### Calculated Poisson's ratio and density of crystals that contain chlorine

The table below lists the Poisson's ratio and density of 10 crystals that contain chlorine. All values were calculated with PET-OMAD-S in UPET.

| crystal | structure | Poisson's ratio | density (g/cm³) |
|---|---|---|---|
| RbCdCl3 | cubic perovskite | 0.3116 | 3.648 |
| NaAgCl2 | P3m1 | 0.3416 | 3.974 |
| Li4AgCl5 | R-3m | 0.2903 | 3.038 |
| Rb4ClF3 | Pm-3m | 0.2803 | 3.411 |
| RbK3Cl4 | Pm-3m | 0.2752 | 2.255 |
| CsPbI2Cl | P4/mmm | 0.3391 | 4.753 |
| Ag5Br2Cl3 | Immm | 0.4233 | 6.296 |
| PbCl2 | Pnma | 0.3344 | 6.003 |
| Ba2CuClO2 | R-3m | 0.3601 | 4.584 |
| Cs2Cd2Br5Cl | I4/mmm | 0.3001 | 4.776 |

At the upper end of the Poisson's ratio values is Ag5Br2Cl3, with 0.4233. At the lower end is RbK3Cl4, with 0.2752. The density and the Poisson's ratio mostly move in the same direction. A crystal with a higher density usually also has a higher Poisson's ratio. Comparing PbCl2 with Ba2CuClO2 shows an exception. The density of PbCl2 is higher (6.003 g/cm³ against 4.584 g/cm³), while its Poisson's ratio is lower (0.3344 against 0.3601).